Nitrogen vacancies: maximum shift of a host atom, density of states near the Fermi level and outward shift of the neighbours

The following table contains calculated maximum shift of a host atom, density of states near the Fermi level and outward shift of the neighbours for 14 nitrogen vacancies. The calculations used LDA as implemented in VASP 6.6.1.

```
crystal   crystal structure                                               defect  max. shift of a host atom (Å)  DOS within 0.4 eV of the Fermi level (states/eV per atom)  mean outward shift of neighbours (Å)
ZrHfCN                 P3m1                          N vacancy, cell of 35 atoms                           0.13                                                        0.3                                  0.06
ZrTiN2                 R-3m                          N vacancy, cell of 27 atoms                           0.12                                                        0.4                                  0.09
MoN                  P6_3mc            N vacancy (site 2 of 2), cell of 31 atoms                           0.10                                                        0.4                                  0.03
Ti2CN                  R-3m                          N vacancy, cell of 27 atoms                           0.08                                                        0.3                                  0.08
Hf5CN4                 R-3m            N vacancy (site 1 of 2), cell of 29 atoms                           0.08                                                        0.3                                  0.06
HfTiN2               P4/mmm  N vacancy (next to 4 Hf and 2 Ti), cell of 31 atoms                           0.07                                                        0.4                                  0.04
NbAlN2                 R-3m                          N vacancy, cell of 27 atoms                           0.07                                                        0.3                                  0.05
TaNbCN                  R3m                          N vacancy, cell of 27 atoms                           0.06                                                        0.3                                  0.00
HfTaCN                  R3m                          N vacancy, cell of 27 atoms                           0.05                                                        0.3                                  0.04
TiMoN2                P-6m2                          N vacancy, cell of 35 atoms                           0.05                                                        0.4                                  0.01
ZrHfMoN3               P3m1            N vacancy (site 1 of 6), cell of 47 atoms                           0.04                                                        0.4                                  0.02
Ta6CN2                 P312            N vacancy (site 2 of 2), cell of 26 atoms                           0.04                                                        0.4                                  0.01
NbW2CN2               P-6m2                          N vacancy, cell of 23 atoms                           0.03                                                        0.3                                  0.00
HfN               rock salt                          N vacancy, cell of 31 atoms                           0.02                                                        0.3                                  0.01
```

Where the maximum shift of a host atom is larger, the outward shift of the neighbours is mostly larger too. The N vacancy in TaNbCN departs from this tendency: its maximum shift of a host atom is larger than that of the N vacancy in ZrHfMoN3 (0.06 Å against 0.04 Å), yet its outward shift of the neighbours is smaller (0.00 Å against 0.02 Å). The maximum shift of a host atom is largest for the N vacancy in ZrHfCN, at 0.13 Å, and smallest for the N vacancy in HfN, at 0.02 Å. The 3 crystals that contain zirconium have a mean maximum shift of a host atom of 0.10 Å, the others a mean of 0.06 Å.